The following table reports calculated values of the density, volume per atom and formation energy for 7 crystals of space group Cm, obtained at the PBE level in CP2K.

```
crystal     density (g/cm³)  volume per atom (Å³)  formation energy (eV/atom)
Si6GeSn2C3              4.0                17.714                       0.382
Ti5Nb                   5.2                17.613                       0.045
Ge5Sn3                  5.2                28.593                       0.072
CdSiO3                  5.4                11.691                      -1.802
CdSnTeSe                6.1                29.715                      -0.364
TaIn2SbO8               6.8                13.465                      -1.696
Ni4SiGe3                7.3                13.627                      -0.267
```

Taken together, the entries show the formation energy falling as the density grows in most cases, so that a higher density mostly goes with a lower formation energy. One pair that goes against it is Ni4SiGe3 and CdSiO3. Although Ni4SiGe3 has the higher density, 7.3 g/cm³ compared with 5.4 g/cm³, its formation energy of -0.267 eV/atom is higher than the -1.802 eV/atom of CdSiO3. For the 3 crystals that contain tin, the mean density comes to 5.1 g/cm³, and for the remaining crystals to 6.2 g/cm³.